For 6 crystals of space group Pm that contain nitrogen, the band gaps were calculated with AM05 using Quantum ESPRESSO. The results are collected in the following table. The geometries were taken from an earlier relaxation carried out with r2SCAN. Mean atomic masses are included for reference. They follow from the formula and are not outputs of the calculations. Band gaps calculated with AM05 are usually smaller than measured ones.

```
crystal      mean atomic mass (u)  band gap (eV)
HfTaN                       124.5          0.000
Ta2WCN2                      97.6          0.000
ZrHfN                        94.6          0.000
Al3Ga2In3N8                  42.3          1.088
Y3Al3Ga2N8                   37.4          1.315
Sc3Al3Ga2N8                  29.2          2.746
```

A larger band gap mostly goes together with a lower mean atomic mass in this table. For the 3 crystals that contain gallium, the band gap averages 1.716 eV. The corresponding figure for the other crystals is 0.000 eV.